Electron affinity, band gap and ionisation energy of films that contain arsenic

The table below lists the electron affinity, band gap and ionisation energy of 8 films that contain arsenic, calculated with HSE06 in VASP. Structural relaxation had been done earlier, with PBEsol.

```
crystal            crystal structure                     film  electron affinity (eV)  band gap (eV)  ionisation energy (eV)
AlAs(10-10)                 wurtzite                   10.4 Å                     3.5            2.2                     5.8
Al2AsP(11-20)                    R3m                    3.9 Å                     3.5            2.8                     6.3
Al2BAs3(010)                       –  11 Å, As at the surface                     3.8            1.2                     5.1
Al3Sb2As(11-20)                 P3m1                    8.5 Å                     4.0            1.4                     5.4
Sr2Zn2SbAsF2(100)                  –   8 Å, Sb at the surface                     2.5            1.1                     3.6
GaAs(110)                zinc blende                   22.0 Å                     3.8            1.5                     5.3
Ga3SbAs2(11-20)                 P3m1                    4.1 Å                     3.5            2.0                     5.5
ZnSnAs2(110)                   I-42d                    8.3 Å                     4.2            1.0                     5.2
```

Al2AsP(11-20) shows the largest band gap in the table (2.8 eV), while the smallest belongs to ZnSnAs2(110) (1.0 eV). The band gap and the ionisation energy tend to rise together: a larger band gap usually comes with a higher ionisation energy. Not every pair follows the pattern. For Al2BAs3(010) and ZnSnAs2(110), the band gaps are 1.2 eV and 1.0 eV, so Al2BAs3(010) has the larger band gap, yet the ionisation energies are 5.1 eV and 5.2 eV, and the ionisation energy of Al2BAs3(010) is the lower one.